Calculated volume per atom, density and formation energy for crystals of three elements

Here are 16 crystals of three elements with their volume per atom, density and formation energy. The values come from PBEsol calculations run in the unnamed code. No calculation is behind the mean atomic mass. It is read off the formula.

```
crystal           structure  volume per atom (Å³)  mean atomic mass (u)  density (g/cm³)  formation energy (eV/atom)
SiGe4C7                  Cm                11.832                 33.56             4.71                      0.7910
Ge2SnC3                  Cc                13.132                 50.00             6.32                      0.5257
GaBSb2                  R3m                22.919                 81.01             5.87                      0.2939
Si9GeC2                  Cm                16.409                 29.12             2.95                      0.1869
GeSnTe2                Imma                28.453                111.63             6.52                     -0.1706
Ga3In5Ni4             P-43m                17.587                 84.84             8.01                     -0.1817
Al2AgAu                  Pm                16.740                 89.70             8.90                     -0.2551
NbMoAs4                P2/m                17.128                 81.42             7.89                     -0.4445
ZrInN2               P4/nmm                12.246                 58.51             7.93                     -0.8022
BiFeO3     cubic perovskite                10.935                 62.56             9.50                     -1.1510
MoTeO6                 P4cc                13.149                 39.94             5.04                     -1.3684
TiNiO3                  R-3                 9.790                 30.91             5.24                     -2.1307
Mg3Zn2O5               R-3m                 9.493                 28.37             4.96                     -2.2064
La3Sb5O12             I-43m                17.124                 60.88             5.90                     -2.2296
HfGeO4                P-6m2                25.233                 52.52             3.46                     -2.4202
MgSiO3                 Imm2                 8.652                 20.08             3.85                     -2.6899
```

Of all the crystals here, MgSiO3 has the smallest volume per atom, 8.652 Å³, and GeSnTe2 the largest, 28.453 Å³. As a rule, though with exceptions, the volume per atom is larger where the mean atomic mass is higher. Compare Al2AgAu and HfGeO4: Al2AgAu has a mean atomic mass of 89.70 u and HfGeO4 one of 52.52 u, so Al2AgAu has the higher mean atomic mass. Its volume per atom is smaller, though: 16.740 Å³ for Al2AgAu, 25.233 Å³ for HfGeO4.